For 11 crystals of space group R-3m, band gaps were calculated with PBE in Quantum ESPRESSO and are tabulated below. The mean atomic mass requires no calculation beyond the formula.

```
crystal     band gap (eV)  mean atomic mass (u)
Cs4ZrSnI12            0.6                   126
CsLaS2                2.5                    84
NaTlCl2               3.3                    75
LiCoSe2               0.5                    56
ZrHfTi2N4             0.0                    53
Co2SO                 0.0                    41
Li7Au2N3              0.3                    40
Zr2Ti4NbN7            0.0                    40
NaRhO2                1.2                    39
Ti5CN4                0.0                    31
TiSiO4                3.3                    23
```

Sorting by band gap reveals no consistent pattern in the mean atomic mass. The mean band gap is 0.1 eV for the 4 crystals that contain nitrogen and 1.6 eV for all others.